Calculated volume per atom and density for crystals of three elements

This table lists the volume per atom and density of 9 crystals of three elements, as calculated with PBE in VASP. Mean atomic masses in the table follow from the formulas and are not results of the calculations.

| crystal | volume per atom (Å³) | mean atomic mass (u) | density (g/cm³) |
|---|---|---|---|
| PdGeF4 (F-43m) | 11.80 | 42.5 | 5.982 |
| Sn2H3Br (C2/m) | 17.45 | 53.4 | 5.080 |
| BeTlMo (P6_3/mmc) | 17.46 | 103.1 | 9.807 |
| Li4TmGe (P2/m) | 19.76 | 44.9 | 3.771 |
| AlB2Sb3 (Cmc2_1) | 21.74 | 69.0 | 5.270 |
| ScTiSe4 (P4/mmm) | 22.40 | 68.1 | 5.050 |
| ScInS3 (P6/mmm) | 29.13 | 51.2 | 2.918 |
| Hf2SnTe6 (P-31m) | 33.34 | 137.9 | 6.869 |
| Ba2BiSb2 (Immm) | 37.76 | 145.4 | 6.395 |

Crystals with a larger volume per atom mostly have a higher mean atomic mass as well. Compared with BeTlMo, ScInS3 has the larger volume per atom (29.13 Å³ against 17.46 Å³), yet its mean atomic mass, at 51.2 u against 103.1 u, is lower.

PBE usually gives volumes slightly larger than measured, and so densities slightly too low.